## Crystals of two elements: formation energy and density of states near the Fermi level

The table lists the formation energy and density of states near the Fermi level of 12 crystals of two elements, calculated with r2SCAN in VASP 6.6.1.

```
crystal,formation energy (eV/atom),DOS within 0.2 eV of the Fermi level (states/eV per atom)
Ba2Sr7 (P-3m1),0.0079,1.400
MnFe (CsCl type),0.2497,0.879
TaSn2 (I4/mcm),0.0448,0.536
Ta2Ni3 (P4/nmm),-0.2814,0.437
W2Si (P-31m),0.5843,0.395
Al2Ni (P-3m1),-0.3141,0.374
BiO2 (P4_2/mnm),-1.0429,0.360
Zn2Al7 (P-31m),0.0241,0.325
Ir2Sb (antifluorite),0.0783,0.313
AgAu (R-3m),-0.0591,0.258
Si3C (C2),0.4311,0.239
WAs2 (Cmc2_1),-0.0216,0.180
```

Of all entries, Ba2Sr7 has the highest density of states near the Fermi level, at 1.400 states/eV per atom, and WAs2 the lowest density of states near the Fermi level, at 0.180 states/eV per atom. The data give no clear link between the density of states near the Fermi level and the formation energy.